### Results for crystals of space group Pmm2: volume per atom, minimum direct gap and density

Below are 10 crystals of space group Pmm2 with their volume per atom, minimum direct gap and density, as calculated in SIESTA with PBEsol. The mean atomic mass in the table comes straight from the formula, not from the calculations.

| crystal | volume per atom (Å³) | mean atomic mass (u) | minimum direct gap (eV) | density (g/cm³) |
|---|---|---|---|---|
| ZnHg2PbTe4 | 36.260 | 148 | 1.00 | 6.8 |
| MgZnHg2Te4 | 33.399 | 125 | 0.47 | 6.2 |
| MgCdHg2Se4 | 28.316 | 107 | 0.29 | 6.3 |
| AlGaSbAs | 26.212 | 73 | 0.32 | 4.6 |
| GaInAsP | 24.349 | 73 | 0.32 | 5.0 |
| Si7Ge | 20.716 | 34 | 0.60 | 2.7 |
| ZrTiPb2O6 | 13.523 | 65 | 2.34 | 8.0 |
| KNaNb2O6 | 12.616 | 34 | 1.85 | 4.5 |
| BaCaTi2O6 | 12.132 | 37 | 2.20 | 5.1 |
| ZrHf2TiO8 | 10.665 | 52 | 2.29 | 8.1 |

The largest volume per atom in the table belongs to ZnHg2PbTe4 (36.260 Å³), the smallest volume per atom to ZrHf2TiO8 (10.665 Å³). There is a rough trend that the volume per atom is larger where the mean atomic mass is higher.

ZrHf2TiO8 and Si7Ge do not follow this. The mean atomic mass of ZrHf2TiO8 is higher (52 u versus 34 u), but its volume per atom of 10.665 Å³ is smaller than the 20.716 Å³ of Si7Ge. If we split the table, the 4 crystals that contain oxygen average 12.234 Å³ in volume per atom, and the remaining ones 28.209 Å³.